**The Debye temperature and elastic constant C33 of crystals of three elements from calculation**

Calculations with UPET at the PET-OMat-S level supply the Debye temperature and elastic constant C33 of the 18 crystals of three elements assembled in the table. The mean atomic mass given in the table is not a calculated result but follows directly from the chemical formula.

| crystal | mean atomic mass (u) | elastic Debye temperature (K) | C33 (GPa) |
|---|---|---|---|
| LiInTe2 (I-42d) | 94 | 142.8 | 34 |
| CdPbP2 (I-42d) | 95 | 211.7 | 65 |
| Lu3Sc5S (P-62m) | 87 | 251.4 | 83 |
| Mg5Se4S (R3m) | 47 | 258.4 | 78 |
| GaAlSb2 (P-4m2) | 85 | 266.8 | 75 |
| TiCoAg2 (P4mm) | 81 | 271.7 | 116 |
| NiIrAs (P4/nmm) | 109 | 273.2 | 328 |
| PdIrSi (P-62m) | 109 | 273.8 | 242 |
| In3Co2Ni (P-3m1) | 87 | 278.9 | 206 |
| Al5Sb3As2 (R3m) | 65 | 308.8 | 112 |
| Si2Ge3Sn (I-4m2) | 65 | 335.0 | 96 |
| CrGaP (P-62m) | 51 | 375.4 | 251 |
| Ti2NiRu (P4/mmm) | 64 | 389.8 | 217 |
| TiV3Mn8 (P-4m2) | 53 | 416.1 | 264 |
| MnFe2Ni (P4mm) | 56 | 479.2 | 135 |
| TiAl5Rh (P4/mmm) | 41 | 518.9 | 207 |
| Zr4AlN3 (P6_3/mmc) | 54 | 564.8 | 293 |
| Al4GaN5 (R3m) | 25 | 840.9 | 414 |

In most of these crystals a higher elastic constant C33 is matched by a higher Debye temperature, although this holds as a tendency rather than a rule. A counterexample is provided by NiIrAs, whose elastic constant C33 is higher than that of MnFe2Ni (328 GPa against 135 GPa) while its Debye temperature is lower (273.2 K against 479.2 K). LiInTe2 has the lowest elastic constant C33 in the table, 34 GPa, whereas that of Al4GaN5, 414 GPa, is the highest.